The table lists the band gap, ionisation energy and energy above the bulk of 6 sheets that contain hydrogen, which we calculate with PBE+D3(BJ) in the unnamed plane-wave code.

```
crystal           form  band gap (eV)  ionisation energy (eV)  energy above the bulk (J/m²)
CaHBr         3 layers           4.03                   6.779                         0.331
MgAl2H8   single layer           4.68                   7.824                         0.372
LiHO          2 layers           3.91                   4.998                         0.464
ZnH2O2        4 layers           2.35                   3.833                         0.598
MgZnH4O4      2 layers           2.56                   3.835                         0.604
AlHO2         4 layers           4.50                   5.752                         1.089
```

A larger band gap tends to go with a higher ionisation energy in this set. One exception involves AlHO2 and CaHBr. The band gap of AlHO2 is larger (4.50 eV against 4.03 eV), but its ionisation energy is lower (5.752 eV against 6.779 eV). Of all entries, MgAl2H8 has the largest band gap, at 4.68 eV, and ZnH2O2 has the smallest, at 2.35 eV.